The table below lists the elastic constant C11, mean nearest-neighbour distance and density of 19 crystals that contain magnesium, calculated with PET-OMat-S+D3(BJ) in UPET.

| crystal | structure | C11 (GPa) | mean nearest-neighbour distance (Å) | density (g/cm³) |
|---|---|---|---|---|
| MgI2 | CdI2 type | 51.5 | 2.91 | 4.6 |
| MgMnTe2 | P3m1 | 54.9 | 2.72 | 4.4 |
| Mg2AsI | R3m | 58.7 | 2.60 | 3.4 |
| Mg3Te2Se | P3m1 | 60.2 | 2.67 | 3.7 |
| Mg2TeS | P3m1 | 64.8 | 2.52 | 3.2 |
| MgPbP2 | I-42d | 65.5 | 2.55 | 4.7 |
| MgBr2 | CdI2 type | 67.0 | 2.67 | 3.9 |
| Mg3TeSe2 | I-4m2 | 67.8 | 2.61 | 3.5 |
| MgCdPb2P4 | I-4 | 68.1 | 2.55 | 5.3 |
| Mg3Zn3Te5S | P3m1 | 69.8 | 2.61 | 4.5 |
| Mg2BrCl3 | P3m1 | 72.5 | 2.54 | 2.8 |
| Mg2SeS | P-4m2 | 80.9 | 2.48 | 2.8 |
| BaMg2AsP | P4mm | 81.8 | 2.67 | 3.4 |
| MgGa2Se4 | R-3m | 83.5 | 2.42 | 4.7 |
| CaMg2S3 | P-3m1 | 136.6 | 2.63 | 2.7 |
| Mg2SiSnN4 | I-4 | 226.8 | 1.88 | 4.3 |
| NaLaMgMoO6 | F-43m | 258.6 | 2.09 | 5.3 |
| MgSiN2 | P3m1 | 295.4 | 1.78 | 3.1 |
| MgZrN2 | R-3m | 430.8 | 2.23 | 5.3 |

- In most cases, the crystals with the larger mean nearest-neighbour distance showed the lower elastic constant C11.
- Against the tendency, BaMg2AsP shows a larger mean nearest-neighbour distance than Mg2TeS (2.67 Å vs. 2.52 Å), while its elastic constant C11 is higher (81.8 GPa vs. 64.8 GPa).
- The upper end of the elastic constant C11 range was 430.8 GPa, for MgZrN2. The lower end was 51.5 GPa, for MgI2.